### Net spin moment per atom, density and volume per atom of crystals of space group P-3m1

The table lists 6 crystals of space group P-3m1. For each crystal it gives the net spin moment per atom, density and volume per atom. All values were calculated with r2SCAN in VASP.

\begin{tabular}{lrrr}
\hline
crystal & net moment per atom (μB) & density (g/cm³) & volume per atom (Å³) \\
\hline
MnCdTe2 & 1.25 & 6.6 & 26.770 \\
Nd2O3 & 1.20 & 7.4 & 15.146 \\
AlCo2 & 0.95 & 7.0 & 11.420 \\
Pr2SeO2 & 0.80 & 6.7 & 19.465 \\
Co2NiCu3 & 0.66 & 9.0 & 11.291 \\
Ta2CrC3 & 0.35 & 11.8 & 10.527 \\
\hline
\end{tabular}

- The density mostly falls as the volume per atom grows. A few crystals may break this pattern.
- Nd2O3 and AlCo2 go against this tendency. Nd2O3 has the larger volume per atom, 15.146 Å³ against 11.420 Å³. Yet its density is higher, 7.4 g/cm³ against 7.0 g/cm³.
- The mean atomic mass of Nd2O3 is 67.30 u. For AlCo2 it is 48.28 u. Density equals mean atomic mass divided by volume per atom. The heavier atoms outweigh the larger volume per atom of Nd2O3. This is why Nd2O3 is denser than AlCo2.